Listed here are 19 films with (11-20) faces with their electron affinity, surface energy and band gap. These are calculated values, obtained with PBE in VASP, not measurements.

| crystal | crystal structure | film | electron affinity (eV) | surface energy (J/m²) | band gap (eV) |
|---|---|---|---|---|---|
| CsRbF2(11-20) | R-3m | 8.4 Å | 0.909 | 0.254 | 4.28 |
| CsRbI2(11-20) | R-3m | 10.8 Å | 1.794 | 0.140 | 3.42 |
| YScO3(11-20) | P3m1 | 3.5 Å | 1.907 | 1.081 | 3.09 |
| KLuS2(11-20) | R-3m | 8.0 Å | 2.092 | 0.604 | 2.63 |
| SnPbO2(11-20) | R3m | 3.8 Å | 2.445 | -0.141 | 2.11 |
| BN(11-20) | wurtzite | 7.7 Å | 2.660 | 2.173 | 3.97 |
| CaCuP(11-20) | P6_3/mmc | 4.0 Å | 2.885 | 1.001 | 0.95 |
| MgSiO3(11-20) | R-3 | 4.8 Å | 3.028 | 1.176 | 3.61 |
| Al2CO(11-20) | P-6m2 | 5.2 Å | 3.087 | 1.260 | 1.74 |
| AlCuO2(11-20) | P6_3/mmc | 7.2 Å | 3.263 | 1.274 | 1.48 |
| MgZn3SeS3(11-20) | R3m | 7.9 Å | 3.567 | 0.371 | 2.46 |
| Al4GaSb2As3(11-20) | R3m | 4.2 Å | 3.681 | 0.454 | 1.65 |
| Zn2TeSe(11-20) | R3m | 6.3 Å | 3.722 | 0.261 | 1.73 |
| MgZnO2(11-20) | R-3m | 9.1 Å | 3.812 | 1.686 | 1.06 |
| Zn2Hg2SeS3(11-20) | P3m1 | 4.1 Å | 3.957 | 0.140 | 1.84 |
| CdHgS2(11-20) | R3m | 4.2 Å | 4.166 | 0.193 | 1.62 |
| In2PN(11-20) | P3m1 | 9.7 Å | 4.734 | 0.349 | 0.32 |
| Ga5AsP4(11-20) | R3m | 5.9 Å | 4.848 | 0.735 | 0.48 |
| CdGeN2(11-20) | R3m | 5.0 Å | 4.891 | 0.743 | 0.36 |

No clear connection between the surface energy and the band gap can be seen in these data. Of the crystals listed, 3 contain selenium. Their mean surface energy is 0.257 J/m², while that of the others is 0.811 J/m². Among these crystals the surface energy is highest for BN(11-20) and lowest for SnPbO2(11-20), with values of 2.173 J/m² and -0.141 J/m².